**Formation energy, volume per atom and density of crystals of space group P3m1**

The table below lists the formation energy, volume per atom and density of 12 crystals of space group P3m1, all calculated with PBEsol in VASP.

```
crystal      formation energy (eV/atom)  volume per atom (Å³)  density (g/cm³)
AlGa2In3Sb6                       -0.07                  31.7              5.4
SiGeSn                             0.11                  25.4              4.8
In2AuP3                            0.01                  23.6              6.1
MgBeHg2S4                         -0.60                  21.8              5.4
Ni2Ag7Sn3                          0.17                  17.7              9.6
Ga2InSbN2                         -0.26                  16.7              6.7
Si4Sn5C7                           0.84                  14.6              5.6
AlB2P3                            -0.23                  14.2              2.8
Al6SbN5                           -1.17                  12.8              3.8
Hf2Si6GeC7                        -0.07                  12.6              5.6
Zn5CoO6                           -1.34                  11.8              5.7
Si5C7                              0.40                   9.3              3.3
```

Knowing the formation energy of a crystal here tells us little about its volume per atom. The mean formation energy is 0.39 eV/atom for the 3 crystals that contain carbon and -0.38 eV/atom for those that do not. Of the crystals in the table, Si4Sn5C7 has the highest formation energy, at 0.84 eV/atom, and Zn5CoO6 has the lowest formation energy, at -1.34 eV/atom.